**Crystals that contain oxygen: minimum direct gaps**

For 9 crystals that contain oxygen, the table gives minimum direct gaps. Everything in it was computed with G0W0@r2SCAN in VASP 6.6.1. Structural relaxation was done separately, with PBEsol, before any of these values were calculated. Mean atomic mass is just worked out from the formula, so it isn't a computed result like the other columns.

| crystal | mean atomic mass (u) | minimum direct gap (eV) |
|---|---|---|
| MgO (rock salt) | 20.2 | 7.708 |
| Ca2MgO3 (Immm) | 25.4 | 6.428 |
| Y2O3 (P-3m1) | 45.2 | 6.352 |
| LaScAl2O6 (P-3m1) | 33.4 | 6.002 |
| Zr2HfTiO8 (C222) | 44.7 | 4.940 |
| SbO2 (C2/c) | 51.3 | 4.144 |
| AsO2 (C2/c) | 35.6 | 3.958 |
| LaSO (Cmce) | 62.3 | 3.855 |
| Ca2Hf2S3O3 (Fmm2) | 58.1 | 3.216 |

The minimum direct gap ranges from 3.216 eV for Ca2Hf2S3O3 up to 7.708 eV for MgO. Going up in mean atomic mass, the minimum direct gap mostly goes down: a higher mean atomic mass tends to come with a smaller minimum direct gap. One exception is Y2O3 compared with AsO2: the mean atomic mass of Y2O3 is higher (45.2 u against 35.6 u), but its minimum direct gap is larger, at 6.352 eV against 3.958 eV.